**Computed effective hole mass and band gap of crystals that contain oxygen**

Here 7 crystals that contain oxygen are listed with effective hole mass and band gap. These values were calculated in VASP with LAK. The crystal structures had been relaxed beforehand with r2SCAN. No calculation enters the mean atomic mass. It is fixed by the composition.

\begin{tabular}{lrrr}
\hline
crystal & mean atomic mass (u) & hole mass (mₑ) & band gap (eV) \\
\hline
ZrTiO4 (R-3m) & 33.85 & 0.74 & 2.28 \\
ZrHfO4 (P2\_12\_12) & 55.62 & 2.65 & 5.05 \\
TiSi2GeO8 (Pm) & 25.39 & 1.53 & 1.99 \\
Zr2TiO6 (P-3m1) & 36.26 & 0.74 & 2.47 \\
AlGa2InO6 (R3) & 37.72 & 1.69 & 3.70 \\
HfSi3O8 (Immm) & 32.56 & 1.58 & 4.51 \\
MgZn4O5 (I-4m2) & 36.58 & 0.84 & 1.78 \\
\hline
\end{tabular}

The band gap ranges from 1.78 eV for MgZn4O5 to 5.05 eV for ZrHfO4. In most pairs of crystals, the one with the larger effective hole mass also has the larger band gap. One exception is TiSi2GeO8. Its effective hole mass of 1.53 mₑ exceeds the 0.74 mₑ of Zr2TiO6. Its band gap, 1.99 eV, is nevertheless smaller than the 2.47 eV of Zr2TiO6. Averaged over the 3 crystals that contain titanium, the band gap is 2.25 eV. Averaged over the others, it is 3.76 eV.